For 10 crystals of space group P3m1 that contain sulfur, the table gives minimum direct gaps. The values come from LDA calculations that I run in FLEUR. For the structures, I rely on relaxations done with PBE+D3(BJ) before the present calculations. I include the mean atomic mass for comparison, but it comes straight from the formula, not from the calculations.

| crystal | mean atomic mass (u) | minimum direct gap (eV) |
|---|---|---|
| Ga3InS4 | 57 | 1.04 |
| WMo3Se3S5 | 72 | 1.40 |
| WMo3Se5S3 | 80 | 0.49 |
| In2SeS | 85 | 0.26 |
| PtSnS4 | 74 | 1.24 |
| Sn2Se3S | 84 | 0.79 |
| Mo4Se5S3 | 73 | 0.99 |
| ScGaS3 | 42 | 1.09 |
| Sn5SeS9 | 64 | 0.99 |
| GaInSeS | 74 | 0.32 |

As a rule, though not a strict one, a crystal with a larger minimum direct gap has a lower mean atomic mass. PtSnS4 and Sn5SeS9 go against this: PtSnS4 has the larger minimum direct gap (1.24 eV against 0.99 eV), yet its mean atomic mass is higher, 74 u against 64 u.